Results for crystals of three elements: mean nearest-neighbour distance, minimum optical phonon frequency and maximum zone-centre phonon frequency without LO shift

For each of 20 crystals of three elements, the mean nearest-neighbour distance, minimum optical phonon frequency and maximum zone-centre phonon frequency without LO shift were calculated with PET-OMat-S+D3(BJ) using UPET 0.3.1 and are given in the table below.

```
crystal       structure  mean nearest-neighbour distance (Å)  min. optical phonon at Γ (cm⁻¹)  max. phonon at Γ, no LO shift (cm⁻¹)
YScN2               R3m                                2.138                              115                                592.80
HfNiSn     half-Heusler                                2.617                              176                                230.83
Al5As4P              Cm                                2.418                               79                                423.24
Lu2SeS2           P-3m1                                2.547                              -42                                295.80
As2Se3S11           P-1                                2.195                               29                                414.41
GaTlS2            P-6m2                                2.485                               20                                320.52
Sr2PdO3            Immm                                2.174                             -129                                624.38
MgMnTe2            P3m1                                2.720                               30                                253.30
Al4As3P           P-43m                                2.408                               91                                403.52
VGaC2            P6_3mc                                1.909                               70                                855.28
Sb4Te5S              Pm                                2.897                               41                                217.91
Sb2Te2S             R3m                                2.897                               47                                204.19
AlInS3               Cm                                2.401                               49                                408.50
ZrGe5N8            R-3m                                1.949                               85                                820.66
Mo2TeSe3             Cm                                2.558                               26                                336.07
MgZnSe2            R-3m                                2.671                               63                                268.77
Na5PH2           P4/mmm                                2.406                              105                                780.76
Al4SbAs3          P-43m                                2.494                               74                                385.94
Sr3Se2S           P-6m2                                3.059                               37                                265.92
In4SbP3           P-43m                                2.604                               52                                296.65
```

As a rule, the mean nearest-neighbour distance is smaller for the crystals whose maximum zone-centre phonon frequency without LO shift is higher. Al5As4P departs from the tendency relative to AlInS3: a higher maximum zone-centre phonon frequency without LO shift (423.24 cm⁻¹ against 408.50 cm⁻¹) with a larger mean nearest-neighbour distance (2.418 Å against 2.401 Å). Another deviation occurs between Na5PH2 and YScN2. The maximum zone-centre phonon frequency without LO shift is higher for Na5PH2 (780.76 cm⁻¹) than for YScN2 (592.80 cm⁻¹), whereas the mean nearest-neighbour distance is larger for Na5PH2 (2.406 Å) than for YScN2 (2.138 Å). The mean nearest-neighbour distance ranges from 1.909 Å for VGaC2 to 3.059 Å for Sr3Se2S.

Where the phonon table shows a negative frequency, read it as imaginary. Such a frequency shows that the structure is not stable in this form.